Using MACE-MPA-0 in MACE 0.3.16, we calculated the density and volume per atom of 9 crystals that contain potassium, and the results are collected in the table below. The mean atomic mass is given by the formula of each crystal, not by the calculations.

| crystal | density (g/cm³) | mean atomic mass (u) | volume per atom (Å³) |
|---|---|---|---|
| CsKBrNO8 (I-4m2) | 2.85 | 32.8 | 19.1 |
| KLaTi2O6 (Pmm2) | 5.00 | 37.0 | 12.3 |
| K2MnS2 (Ibam) | 2.33 | 39.5 | 28.1 |
| KLaZrRuO6 (F-43m) | 5.77 | 46.6 | 13.4 |
| KBaNaSnO4 (P-1) | 4.55 | 47.8 | 17.4 |
| KLuZr2O6 (Pmm2) | 5.43 | 49.3 | 15.1 |
| K2SrTa2O7 (I4/mmm) | 5.93 | 53.3 | 14.9 |
| KInS2 (R-3m) | 3.69 | 54.5 | 24.6 |
| RbK3Te4Se (R3m) | 3.22 | 88.0 | 45.4 |

K2SrTa2O7 has the highest density in the table, 5.93 g/cm³, and K2MnS2 the lowest density, 2.33 g/cm³. A larger volume per atom tends to go with a lower density in this table. The comparison of K2SrTa2O7 with KLaTi2O6 goes against the trend. With 14.9 Å³ to 12.3 Å³, K2SrTa2O7 has the larger volume per atom, but with 5.93 g/cm³ to 5.00 g/cm³, its density is the higher of the two. Because density is the mean atomic mass divided by the volume per atom, heavier atoms can compensate for a looser packing. That is what happens with K2SrTa2O7: its atoms average 53.3 u, against 37.0 u for KLaTi2O6, so it is the denser crystal despite its larger volume per atom. Averaged over the 6 crystals that contain oxygen, the density is 4.92 g/cm³. For the others, it is 3.08 g/cm³.